The defect formation energy and maximum shift of a host atom shown below were computed for 12 point defects in crystals that contain aluminium using PET-OMat-S in UPET 0.3.1.

```
crystal,crystal structure,defect,defect formation energy (eV),max. shift of a host atom (Å)
AlInAs2,Pmn2_1,"Al vacancy, cell of 31 atoms",3.62,0.477
Al6InSb7,R3m,"Al vacancy (site 6 of 6), cell of 41 atoms",2.42,0.368
AlIn3O6,R3,"In vacancy (site 1 of 3), cell of 39 atoms",7.79,0.208
Sc2AlN3,P2/m,"Al-on-Sc antisite (site 2 of 3), cell of 24 atoms",1.51,0.088
Al5GaP6,Cm,"P vacancy (site 5 of 6), cell of 35 atoms",3.63,0.128
Al4GaInP6,C222,"Li interstitial, cell of 25 atoms",-0.19,0.101
AlGaCu2Se4,I-4,"Se vacancy, cell of 31 atoms",2.62,0.735
AlGa5N6,Cm,"Cu interstitial, cell of 37 atoms",4.64,0.151
ScAl5N6,R3,"N vacancy (site 2 of 4), cell of 23 atoms",4.19,0.057
TiAl10Mo,P312,"Al vacancy (site 3 of 5), cell of 35 atoms",1.65,0.115
Zr2AlC,P6_3/mmc,"Al vacancy, cell of 31 atoms",2.29,0.049
ScAlN2,P4/mmm,"Sc vacancy, cell of 31 atoms",8.98,0.071
```

There is no evident connection here between the defect formation energy and the maximum shift of a host atom. Consider the Al vacancy in AlInAs2 and the P vacancy in Al5GaP6: their defect formation energies nearly coincide (3.62 eV and 3.63 eV), whereas the maximum shift of a host atom is 0.477 Å for the former and 0.128 Å for the latter. Averaged over the 3 crystals that contain scandium, the maximum shift of a host atom is 0.072 Å, while the remaining crystals average 0.259 Å.